The density of states near the Fermi level, density, formation energy and mean nearest-neighbour distance of crystals that contain aluminium

Calculations with HSE06, carried out in the unnamed code, provide the density of states near the Fermi level, density, formation energy and mean nearest-neighbour distance of the 9 crystals that contain aluminium listed in the table below.

\begin{tabular}{lrrrrr}
\hline
crystal & structure & DOS within 0.2 eV of the Fermi level (states/eV per atom) & density (g/cm³) & formation energy (eV/atom) & mean nearest-neighbour distance (Å) \\
\hline
Hf2AlC & R-3m & 0.203 & 9.898 & -0.76 & 2.4481 \\
TaAlN & P4/nmm & 0.294 & 9.211 & -0.64 & 2.3253 \\
Al2CuRh3 & P4/mmm & 0.315 & 9.074 & -0.94 & 2.5316 \\
Al3NiCuPt & P4mm & 0.244 & 8.382 & -0.69 & 2.5505 \\
Al3Mo4 & P6/mmm & 0.481 & 7.517 & -0.11 & 2.5365 \\
Zr3Al3PdRh2 & P-62m & 0.394 & 7.157 & -1.01 & 2.6602 \\
Al2Pd & P-62m & 0.277 & 5.894 & -0.70 & 2.6026 \\
TaAl5 & R32 & 0.160 & 5.428 & -0.24 & 2.7385 \\
Al2Cu & I4/mcm & 0.280 & 4.406 & -0.15 & 2.5241 \\
\hline
\end{tabular}

There is no evident relation in this table between the density of states near the Fermi level of a crystal and its mean nearest-neighbour distance.